## Results for crystals that contain potassium, maximum zone-centre phonon frequency without LO shift, minimum optical phonon frequency and mean nearest-neighbour distance

The table below lists maximum zone-centre phonon frequency without LO shift, minimum optical phonon frequency and mean nearest-neighbour distance for 8 crystals that contain potassium, all calculated with PET-MAD-S 1.6 in UPET 0.3.1.

```
crystal            max. phonon at Γ, no LO shift (cm⁻¹)  min. optical phonon at Γ (cm⁻¹)  mean nearest-neighbour distance (Å)
K4ScTaCl12 (R-3m)                                 372.6                            -57.8                               2.5861
KHCl2 (I4/mcm)                                    833.6                             74.2                               1.9822
KPbIBrCl (Pmmm)                                   145.4                            -66.0                               3.1576
K2IBr (P4/mmm)                                    140.4                             41.0                               3.5689
K2PdC2 (P-3m1)                                   1820.0                             66.1                               2.1031
KSc2AgSe4 (P2/m)                                  297.5                            -30.9                               2.7895
KNa2SbBr6 (P4/m)                                  281.4                            -88.2                               2.9204
KSrN (P4_2/mmc)                                   503.5                           -253.9                               2.6132
```

By and large, the maximum zone-centre phonon frequency without LO shift is lower for crystals whose mean nearest-neighbour distance is larger. Not every crystal follows the trend. For K2PdC2 the mean nearest-neighbour distance is 2.1031 Å, larger than the 1.9822 Å of KHCl2, and still its maximum zone-centre phonon frequency without LO shift (1820.0 cm⁻¹) is higher than that of KHCl2 (833.6 cm⁻¹). K2IBr has the largest mean nearest-neighbour distance here (3.5689 Å), and KHCl2 the smallest (1.9822 Å).

Imaginary phonon frequencies show up as negative values in the table. Whenever one appears, the structure is not stable in the form that was calculated.